**Crystals that contain iron and their calculated density of states near the Fermi level, Fermi velocity and degree of spin polarisation near the Fermi level**

In this experiment the density of states near the Fermi level, Fermi velocity and degree of spin polarisation near the Fermi level of 9 crystals that contain iron were computed with WC, and SIESTA 5.4.2 was used for all runs. The table collects the results. The geometries come from a prior relaxation with PBE, a method other than the one used for the properties.

```json
[
  {"crystal": "FePd3", "structure": "Cu3Au type", "DOS within 0.2 eV of the Fermi level (states/eV per atom)": 0.815, "mean Fermi velocity (×10⁵ m/s)": 3.101, "degree of spin polarisation (%)": 45.67},
  {"crystal": "MnFe3", "structure": "Cmmm", "DOS within 0.2 eV of the Fermi level (states/eV per atom)": 0.984, "mean Fermi velocity (×10⁵ m/s)": 2.978, "degree of spin polarisation (%)": 46.15},
  {"crystal": "MnFe3", "structure": "P2/m", "DOS within 0.2 eV of the Fermi level (states/eV per atom)": 1.009, "mean Fermi velocity (×10⁵ m/s)": 2.530, "degree of spin polarisation (%)": 48.90},
  {"crystal": "FeCo", "structure": "CsCl type", "DOS within 0.2 eV of the Fermi level (states/eV per atom)": 0.661, "mean Fermi velocity (×10⁵ m/s)": 3.664, "degree of spin polarisation (%)": 54.96},
  {"crystal": "FeNiPdPt", "structure": "Pmmm", "DOS within 0.2 eV of the Fermi level (states/eV per atom)": 0.795, "mean Fermi velocity (×10⁵ m/s)": 3.123, "degree of spin polarisation (%)": 55.79},
  {"crystal": "Fe3Pd", "structure": "Cmmm", "DOS within 0.2 eV of the Fermi level (states/eV per atom)": 0.792, "mean Fermi velocity (×10⁵ m/s)": 3.615, "degree of spin polarisation (%)": 57.09},
  {"crystal": "FeNi3", "structure": "Cu3Au type", "DOS within 0.2 eV of the Fermi level (states/eV per atom)": 0.725, "mean Fermi velocity (×10⁵ m/s)": 3.095, "degree of spin polarisation (%)": 57.63},
  {"crystal": "FeCoNiPd", "structure": "Pmmm", "DOS within 0.2 eV of the Fermi level (states/eV per atom)": 0.791, "mean Fermi velocity (×10⁵ m/s)": 3.293, "degree of spin polarisation (%)": 62.69},
  {"crystal": "FeCoNiPb", "structure": "F-43m", "DOS within 0.2 eV of the Fermi level (states/eV per atom)": 1.273, "mean Fermi velocity (×10⁵ m/s)": 2.030, "degree of spin polarisation (%)": 66.39}
]
```

- For this set of crystals, knowing the degree of spin polarisation near the Fermi level says little about the density of states near the Fermi level.
- The highest degree of spin polarisation near the Fermi level in this set belongs to FeCoNiPb (66.39 %) and the lowest to FePd3 (45.67 %).
- Averaged over the 4 crystals that contain nickel, the degree of spin polarisation near the Fermi level is 60.62 %, and over the remaining ones it is 50.55 %.